For this comparison I took 9 crystals that contain zinc and calculated their minimum direct gaps with r2SCAN+D3(BJ), using GPAW. I include the mean atomic mass for reference. It depends only on the formula.

```
crystal	structure	mean atomic mass (u)	minimum direct gap (eV)
ZnSnO2	Pm	54	0.76
ZnCd2SnO4	Pm	59	1.02
ZnCdSn2O4	Imm2	60	1.14
ZnSnO2	P4/nmm	54	1.61
ZnS	P6_422	49	2.49
ZnS	NiAs type	49	2.50
ZnPS3	C2/m	39	2.82
Zn2BrCl3	P3m1	53	3.97
ZnCdB4H16	Cmm2	11	4.36
```

The minimum direct gap and the mean atomic mass largely move against each other: the larger the one, the lower the other, as a rule. The tendency does not hold for ZnCdSn2O4 compared with ZnSnO2 (Pm). Although the minimum direct gap of ZnCdSn2O4 is larger (1.14 eV against 0.76 eV), its mean atomic mass, 60 u, is higher than the 54 u of ZnSnO2 (Pm).

Splitting the table in two, I get a mean minimum direct gap of 1.13 eV for the 4 crystals that contain oxygen and of 3.23 eV for the rest. The minimum direct gaps range from 0.76 eV for ZnSnO2 (Pm) up to 4.36 eV for ZnCdB4H16.